## Data for crystals that contain antimony: formation energy, density and volume per atom

Listed here are the formation energy, density and volume per atom of 9 crystals that contain antimony, each value calculated with PBE in SIESTA.

| crystal | structure | formation energy (eV/atom) | density (g/cm³) | volume per atom (Å³) |
|---|---|---|---|---|
| Al2Ga2Sb3P | Pm | -0.1963 | 4.36 | 28.046 |
| GaSb3As4 | R3m | 0.0428 | 4.41 | 34.550 |
| Ir2Sb | antifluorite | 0.3615 | 14.95 | 18.747 |
| GaInSbP | P3m1 | -0.0778 | 4.91 | 28.518 |
| V2MnCoSb2 | R3m | -0.0872 | 7.65 | 16.622 |
| Hg3Sb2 | Pn-3m | 0.1730 | 8.69 | 32.303 |
| ZrHgSbN | P3m1 | 0.0126 | 6.71 | 26.460 |
| Ga4InSb2P3 | Cm | -0.2437 | 4.71 | 25.754 |
| Cs2AgSbCl6 | Fm-3m | -1.4908 | 3.66 | 32.095 |

As a rule, the density and the formation energy rise together in this table, though not in every case. One deviation concerns V2MnCoSb2 and GaSb3As4: with 7.65 g/cm³ against 4.41 g/cm³, V2MnCoSb2 has the higher density, yet its formation energy, -0.0872 eV/atom, is lower than the 0.0428 eV/atom of GaSb3As4. In this table the highest formation energy belongs to Ir2Sb, with 0.3615 eV/atom, and the lowest formation energy to Cs2AgSbCl6, with -1.4908 eV/atom.